### Calculated Fermi velocity, mean nearest-neighbour distance, density of states near the Fermi level and density of crystals of space group P4mm that contain rhodium

This step of the workflow collects the Fermi velocity, mean nearest-neighbour distance, density of states near the Fermi level and density of 11 crystals of space group P4mm that contain rhodium, each calculated with PBE using VASP.

```
crystal,mean Fermi velocity (×10⁵ m/s),mean nearest-neighbour distance (Å),DOS within 0.2 eV of the Fermi level (states/eV per atom),density (g/cm³)
NbAlRhRu,4.01,2.63,0.66,9.089
TiAlRhIr,3.01,2.65,0.80,10.608
NbCuRhRu,3.97,2.65,0.45,10.305
PtRhIr2,4.66,2.71,1.13,19.323
TiAlCuRh,3.07,2.61,0.78,7.075
FePdRh2,2.75,2.65,1.41,10.957
Al2CuRh,4.83,2.54,0.44,6.517
NbGaRhRu,3.73,2.65,0.71,10.161
TiAlNiRh,2.92,2.58,0.88,7.187
PtRhRu2,4.66,2.67,1.14,14.600
TaAlCoRh,4.08,2.56,0.67,11.109
```

- Across most of the table, the crystals with a higher density are also the ones with a larger mean nearest-neighbour distance.
- This does not hold for TaAlCoRh and NbGaRhRu. Although TaAlCoRh has the higher density of the two (11.109 g/cm³ against 10.161 g/cm³), its mean nearest-neighbour distance is smaller, at 2.56 Å against 2.65 Å.
- Looking at the mean nearest-neighbour distance column, PtRhIr2 comes out on top with 2.71 Å and Al2CuRh at the bottom with 2.54 Å.

Whether each of these crystals can be made is not something these calculations show, and some exist only on paper.